## Films with (110) faces, band gap and ionisation energy

This entry lists 10 films with (110) faces together with their band gap and ionisation energy, which I obtained from HSE06@PBE calculations in GPAW. Before these calculations I relaxed the structures with r2SCAN.

```
crystal	crystal structure	film	band gap (eV)	ionisation energy (eV)
LiGaSe2(110)	I-42d	4.2 Å	3.523	6.67
AlPO4(110)	C222_1	5.1 Å	7.702	9.77
CdSe(110)	zinc blende	4.3 Å	2.668	6.30
Cs2TlMoF6(110)	Fm-3m	13.5 Å	2.383	4.23
SiC(110)	zinc blende	15.4 Å, H-capped	2.608	5.64
LiF(110)	rock salt	4.3 Å	7.647	8.64
Cs2PtBr6(110)	Fm-3m	3.8 Å	2.929	7.07
Zn2CdO3(110)	Cmc2_1	10.1 Å	2.278	7.08
AlAs(110)	zinc blende	12.0 Å	1.704	5.74
GaAs(110)	zinc blende	4.0 Å	2.252	5.62
```

AlPO4(110) has the largest band gap in the table, 7.702 eV, and AlAs(110) the smallest, 1.704 eV. Crystals with a higher ionisation energy mostly have a larger band gap as well, though not without exceptions. An exception I find is Zn2CdO3(110), whose ionisation energy (7.08 eV) is higher than that of CdSe(110) (6.30 eV) while its band gap (2.278 eV) is smaller than that of CdSe(110) (2.668 eV).